Each of the 14 crystals of space group P4/mmm in this table has its elastic constant C33, elastic constant C44 and mean nearest-neighbour distance given, calculated with PET-OMAD-S in UPET.

| crystal | C33 (GPa) | C44 (GPa) | mean nearest-neighbour distance (Å) |
|---|---|---|---|
| Cs2ScCuBr6 | 17 | 10 | 2.7997 |
| K2PdBr4 | 20 | 6 | 2.7033 |
| CaHfCd2Sn4 | 103 | 29 | 3.1231 |
| Sn2SeS | 131 | 9 | 2.9240 |
| Cu6AsP | 196 | 36 | 2.5376 |
| Ta2Al5Cu | 228 | 88 | 2.6879 |
| GaPt6Pb | 251 | 60 | 2.7475 |
| LiCdPt6 | 260 | 95 | 2.7094 |
| CuMo | 281 | 122 | 2.5529 |
| ScInN2 | 292 | 118 | 2.2766 |
| AlCuIr2 | 313 | 141 | 2.5637 |
| ZrSF2 | 317 | 21 | 2.1667 |
| ZrTaC2 | 604 | 126 | 2.2644 |
| HfNbCN | 628 | 120 | 2.2299 |

The mean nearest-neighbour distance ranges from 2.1667 Å for ZrSF2 up to 3.1231 Å for CaHfCd2Sn4. Crystals with a larger mean nearest-neighbour distance mostly have a lower elastic constant C33. Compare LiCdPt6 and Cu6AsP. The mean nearest-neighbour distance of LiCdPt6 is larger, 2.7094 Å against 2.5376 Å, but its elastic constant C33 is higher: 260 GPa against 196 GPa. ScInN2 and ZrTaC2 have nearly the same mean nearest-neighbour distance, 2.2766 Å and 2.2644 Å, but clearly different elastic constants C33: 292 GPa against 604 GPa.